### Minimum optical phonon frequency, volume per atom, maximum zone-centre phonon frequency without LO shift and density for a set of crystals that contain oxygen

Here 8 crystals that contain oxygen are compared by their minimum optical phonon frequency, volume per atom, maximum zone-centre phonon frequency without LO shift and density, each value calculated with SevenNet-0+D3(BJ) as implemented in SevenNet 0.13.0.

| crystal | min. optical phonon at Γ (cm⁻¹) | volume per atom (Å³) | max. phonon at Γ, no LO shift (cm⁻¹) | density (g/cm³) |
|---|---|---|---|---|
| Lu4P2O3 (P-6m2) | -105.6 | 16.754 | 567.5 | 8.9 |
| La2ScTaO7 (Cmmm) | -225.7 | 14.212 | 735.3 | 6.5 |
| LaLuSc2O6 (Pm) | 39.0 | 12.780 | 648.7 | 6.5 |
| YAlO3 (cubic perovskite) | -63.7 | 10.055 | 807.6 | 5.4 |
| ZrCuMoO6 (P4_2nm) | -69.8 | 11.828 | 762.2 | 5.4 |
| NaLaO2 (R-3m) | 109.3 | 15.901 | 415.9 | 5.1 |
| V4Cu2O11 (C2/m) | -25.6 | 11.164 | 952.0 | 4.4 |
| RbLiMn3O6 (C2) | -149.9 | 12.735 | 572.0 | 4.2 |

The volume per atom ranges from 10.055 Å³ for YAlO3 up to 16.754 Å³ for Lu4P2O3. Maximum zone-centre phonon frequency without LO shift and volume per atom tend to move in opposite directions here, a higher maximum zone-centre phonon frequency without LO shift mostly coming with a smaller volume per atom. Compare La2ScTaO7 with RbLiMn3O6. With 735.3 cm⁻¹ against 572.0 cm⁻¹, La2ScTaO7 has the higher maximum zone-centre phonon frequency without LO shift, and still its volume per atom is larger: 14.212 Å³ against 12.735 Å³. For Lu4P2O3 the maximum zone-centre phonon frequency without LO shift is 567.5 cm⁻¹, for RbLiMn3O6 it is 572.0 cm⁻¹, nearly equal. Their volume per atom, however, is 16.754 Å³ and 12.735 Å³ respectively.

Any negative value in this table marks an imaginary phonon frequency. From it we conclude that the structure, as given, is not stable.